This table contains 12 crystals that contain niobium. Their density of states near the Fermi level, Fermi velocity, mean nearest-neighbour distance and formation energy were not taken from experiment but calculated with LDA in VASP 6.6.1.

```
crystal  structure  DOS within 0.2 eV of the Fermi level (states/eV per atom)  mean Fermi velocity (×10⁵ m/s)  mean nearest-neighbour distance (Å)  formation energy (eV/atom)
TaNbSi2       Pmmm                                                       0.47                             7.3                               2.5693                       -0.33
TaNbMo2       Pmmm                                                       0.62                             7.3                               2.7295                       -0.10
NbV      CsCl type                                                       1.77                             4.1                               2.6939                        0.06
NbCrN2        R-3m                                                       0.50                             5.1                               2.0691                       -1.05
NbC        WC type                                                       0.78                             3.8                               2.2471                       -0.20
HfNbCN        P3m1                                                       0.17                             4.9                               2.2085                       -1.32
NbSe2         R-3m                                                       0.58                             4.8                               2.5839                       -0.84
NbMo2    CdI2 type                                                       0.53                             7.7                               2.7270                       -0.08
NbWMo2        P2/m                                                       0.46                             7.5                               2.7190                       -0.06
NbO2      fluorite                                                       1.12                             2.0                               2.1269                       -2.81
NbSeS          R3m                                                       0.84                             2.5                               2.4897                       -1.06
TaNb3        Fm-3m                                                       1.40                             5.4                               2.8151                        0.00
```

The largest mean nearest-neighbour distance in the table is found for TaNb3 (2.8151 Å), the smallest for NbCrN2 (2.0691 Å). The mean nearest-neighbour distance and the formation energy largely increase together: the higher the formation energy, the larger the mean nearest-neighbour distance in most cases. An exception to this tendency is NbV: its formation energy is higher than that of TaNbMo2 (0.06 eV/atom against -0.10 eV/atom), yet its mean nearest-neighbour distance is smaller (2.6939 Å against 2.7295 Å). Although the formation energy is almost equal for NbCrN2 and NbSeS, at -1.05 eV/atom and -1.06 eV/atom, the mean nearest-neighbour distance differs markedly: 2.0691 Å for NbCrN2 against 2.4897 Å for NbSeS.